This table brings together the Debye temperature and shear modulus of 7 crystals that contain palladium. The numbers come from calculations with PET-OMat-S in UPET.

```
crystal,elastic Debye temperature (K),shear modulus (GPa)
Ni3PdSiGe3 (Pm),351.61,50.97
CaZn3Pd2 (Cmmm),295.81,37.54
Pd3Pt (Cu3Au type),242.68,44.74
Ni2Pd2SiGe3 (Pm),322.94,45.53
PdRh3 (Cu3Au type),401.67,103.59
Co2Pd5Pt (P4/mmm),320.39,66.64
HfPdBi (I4mm),151.16,19.62
```

Crystals with a higher Debye temperature mostly have a higher shear modulus as well, though the trend is not strict. An exception to this trend shows up with Ni3PdSiGe3 and Co2Pd5Pt. Although Ni3PdSiGe3 has the higher Debye temperature of the two (351.61 K against 320.39 K), its shear modulus is lower, at 50.97 GPa against 66.64 GPa. At the top of the range, the shear modulus of PdRh3 is highest, at 103.59 GPa. At the bottom sits HfPdBi, with 19.62 GPa.